### Defect formation energy, maximum atomic spin moment and maximum gap near the Fermi level across zinc vacancies

Below are 9 zinc vacancies. The defect formation energy, maximum atomic spin moment and maximum gap near the Fermi level in the table come from PBE calculations run in Quantum ESPRESSO.

| crystal | crystal structure | defect | defect formation energy (eV) | max. spin moment of an atom (μB) | max. gap near the Fermi level (eV) |
|---|---|---|---|---|---|
| MgZnF4 | Cmmm | Zn vacancy, −2% biaxial strain in the (001) plane, cell of 23 atoms | 8.4 | 0.379 | 5.443 |
| ZnAl2O4 | spinel | Zn vacancy, cell of 27 atoms | 6.1 | 0.379 | 3.672 |
| Mg2ZnO3 | C2/m | Zn vacancy, cell of 35 atoms | 4.8 | 0.162 | 3.118 |
| Mg3Zn2O5 | C2/m | Zn vacancy, cell of 29 atoms | 4.4 | 0.224 | 2.761 |
| MgZnO2 | R-3m | Zn vacancy, cell of 31 atoms | 4.6 | 0.270 | 2.331 |
| ZnBeO2 | I-42d | Zn vacancy, cell of 31 atoms | 4.7 | 0.356 | 2.294 |
| MgZn5O6 | R3 | Zn vacancy (site 1 of 3), cell of 23 atoms | 5.4 | 0.359 | 1.321 |
| ZnTe | I-4m2 | Zn vacancy, −1% biaxial strain in the (001) plane, cell of 31 atoms | 1.1 | 0.005 | 1.171 |
| Mg2ZnCdO4 | P3m1 | Zn vacancy, cell of 31 atoms | 5.5 | 0.388 | 1.046 |

Of all entries, the Zn vacancy in MgZnF4 has the highest defect formation energy (8.4 eV), while the defect formation energy of the Zn vacancy in ZnTe is lowest (1.1 eV). There is a tendency for the defect formation energy to be higher where the maximum atomic spin moment is larger. An exception to this is the Zn vacancy in MgZnO2 compared with the Zn vacancy in Mg2ZnO3. Its maximum atomic spin moment is larger (0.270 μB against 0.162 μB), and still its defect formation energy (4.6 eV) is lower than that of the Zn vacancy in Mg2ZnO3 (4.8 eV). The defects are neutral, and their energies are for atoms exchanged with the pure elements.